## Computed ionisation energy, electron affinity and band gap for films that contain gallium

For 10 films that contain gallium, the ionisation energy, electron affinity and band gap were calculated with HSEsol in VASP 6.6.1. The values are collected in the following table. The structures were taken from an earlier relaxation with r2SCAN.

```
crystal	crystal structure	film	ionisation energy (eV)	electron affinity (eV)	band gap (eV)
GaIn4As5(100)	I-4	19.0 Å	4.97	3.786	1.187
GaIn2Sb3(010)	Imm2	20.3 Å	4.86	4.115	0.742
GaIn2AsP2(010)	Cc	18.5 Å	5.56	3.945	1.619
Sc5GaN6(010)	C2/m	9.4 Å	4.09	2.113	1.978
AlGaSbAs(11-20)	R3m	4.2 Å	5.69	3.514	2.179
AlGa4P5(11-20)	R3m	3.8 Å	6.19	3.538	2.651
LiGaPb2O6(10-10)	P-31m	9.3 Å	7.48	5.788	1.695
Ga2In2SbAs3(010)	Cm	4.2 Å	5.59	3.491	2.099
ScGaO3(001)	Pnma	10.0 Å	7.49	3.080	4.407
Ga2AsP(11-20)	R3m	7.8 Å	5.61	3.863	1.742
```

With 4.407 eV, the band gap of ScGaO3(001) is the largest in the table. That of GaIn2Sb3(010), 0.742 eV, is the smallest. Crystals with a larger electron affinity tend to have a smaller band gap. AlGa4P5(11-20) and Sc5GaN6(010) run against this tendency. AlGa4P5(11-20) has the larger electron affinity of the two (3.538 eV and 2.113 eV), while its band gap is larger (2.651 eV and 1.978 eV). LiGaPb2O6(10-10) and GaIn4As5(100) form a further exception: the larger electron affinity belongs to LiGaPb2O6(10-10) (5.788 eV compared with 3.786 eV), yet its band gap is larger (1.695 eV compared with 1.187 eV). A mean band gap of 1.412 eV is found for the 4 crystals that contain indium, compared with 2.442 eV for the rest.